Calculations with HSE06@PBE in GPAW were carried out for 8 crystals that contain chlorine, and the resulting band gaps are collected in the table. The crystal structures had been relaxed beforehand with PBE, a different method from the one used here. The mean atomic mass in the table is not a result of the calculations but follows directly from the formula.

| crystal | structure | mean atomic mass (u) | band gap (eV) |
|---|---|---|---|
| Cs6Cl4O | R-3c | 86.84 | 3.340 |
| Rb2PdCl4 | P4/mmm | 59.88 | 3.225 |
| LaYBr3Cl3 | P-6 | 71.73 | 5.680 |
| Cs2PdCl4 | P4/mmm | 73.43 | 3.312 |
| Ba2CaCl6 | I4/mmm | 58.60 | 5.908 |
| CdHSeCl | P6_3mc | 56.96 | 2.627 |
| K2PdCl4 | P4/mmm | 46.63 | 3.062 |
| CsSnI2Cl | P4/mmm | 108.17 | 0.827 |

No consistent tendency linking mean atomic mass to band gap can be made out from these data.